The table below gives the defect formation energy and outward shift of the neighbours of 7 point defects in crystals that contain yttrium. All values were calculated with MACE-MPA-0 in MACE.

| crystal | crystal structure | defect | defect formation energy (eV) | mean outward shift of neighbours (Å) |
|---|---|---|---|---|
| Y2TaNbO8 | C2 | Y vacancy (site 1 of 2), cell of 23 atoms | 12.7 | 0.24 |
| YSc2GaN4 | Pmmm | Sc vacancy, cell of 31 atoms | 7.1 | 0.13 |
| Y2HfTiO7 | Cm | O vacancy (site 2 of 5), cell of 32 atoms | 6.3 | 0.12 |
| LaY3O6 | P3m1 | La-on-Y antisite (site 3 of 3), cell of 30 atoms | 0.2 | 0.06 |
| YTaO4 | P2/c | Ta-on-Y antisite, cell of 24 atoms | 4.7 | −0.07 |
| SrYPb6 | Fm-3m | Sr vacancy, cell of 31 atoms | 1.8 | −0.11 |
| La2Lu2Y2O9 | P3m1 | Lu-on-La antisite (site 2 of 2), cell of 45 atoms | −0.7 | −0.12 |

- The outward shift of the neighbours ranges from −0.12 Å for the Lu-on-La antisite in La2Lu2Y2O9 to 0.24 Å for the Y vacancy in Y2TaNbO8.
- In most cases, the crystals with a higher defect formation energy are also those with a larger outward shift of the neighbours.
- Compare the Ta-on-Y antisite in YTaO4 with the La-on-Y antisite in LaY3O6. The defect formation energy of the Ta-on-Y antisite in YTaO4 is higher (4.7 eV against 0.2 eV), while its outward shift of the neighbours is smaller (−0.07 Å against 0.06 Å), contrary to the tendency.